**Results for crystals of space group P2/m: lattice parameter b, lattice parameter c, volume per atom and density**

The table below holds the lattice parameter b, lattice parameter c, volume per atom and density of 6 crystals of space group P2/m. All values were calculated with BLYP in SIESTA 5.4.2.

| crystal | b (Å) | c (Å) | volume per atom (Å³) | density (g/cm³) |
|---|---|---|---|---|
| Ti3Ta2Ru5 | 3.164 | 7.06 | 15.80 | 10.6 |
| Ti3Nb2Ru5 | 3.123 | 7.18 | 15.82 | 8.8 |
| ZrMo3N4 | 2.989 | 5.82 | 11.12 | 8.1 |
| HfMo3N4 | 2.985 | 5.80 | 11.03 | 9.8 |
| TiMo3N4 | 2.917 | 5.69 | 10.45 | 7.8 |
| SrNb2C2 | 3.346 | 5.90 | 18.47 | 5.3 |

At the extremes of lattice parameter b stand SrNb2C2 with 3.346 Å and TiMo3N4 with 2.917 Å. A larger volume per atom mostly goes with a larger lattice parameter b. The tendency does not hold for Ti3Nb2Ru5 and Ti3Ta2Ru5: the volume per atom of Ti3Nb2Ru5 is larger (15.82 Å³ against 15.80 Å³), but its lattice parameter b, 3.123 Å, is smaller than that of Ti3Ta2Ru5, 3.164 Å. Among the crystals, 3 contain molybdenum. Their mean lattice parameter b is 2.964 Å, that of the others 3.211 Å. The lattice parameter b follows no single direction in the series TiMo3N4 2.917 Å, ZrMo3N4 2.989 Å, HfMo3N4 2.985 Å, where one element moves down its group.